The values of distance to the site's neighbours, maximum gap near the Fermi level and change in volume per atom in the table come from HSE06 calculations in the unnamed code on 7 carbon-doped crystals.

| crystal | crystal structure | defect | mean distance to neighbours (Å) | max. gap near the Fermi level (eV) | change in volume (%) |
|---|---|---|---|---|---|
| GaCuSe2 | I-42d | C-doped, cell of 40 atoms | 1.96 | 0.96 | -3.06 |
| CaPdBN | P4/nmm | C-doped, cell of 32 atoms | 1.42 | 0.29 | 0.37 |
| Bi2SeO2 | I4/mmm | C-doped, cell of 25 atoms | 3.64 | 1.30 | 6.50 |
| ZnS | P6_3mc | C-doped, cell of 32 atoms | 2.20 | 1.69 | -1.51 |
| PbTiO3 | P4mm | C-doped, cell of 30 atoms | 2.01 | 1.39 | 0.77 |
| SiO2 | P4_12_12 | C-doped, cell of 48 atoms | 1.38 | 7.43 | -6.92 |
| CuSbS2 | Pnma | C-doped, cell of 32 atoms | 2.02 | 1.16 | -1.67 |

The maximum gap near the Fermi level reaches its maximum for C-doped SiO2 (7.43 eV) and its minimum for C-doped CaPdBN (0.29 eV). The maximum gap near the Fermi level does not follow the change in volume per atom in any clear way here.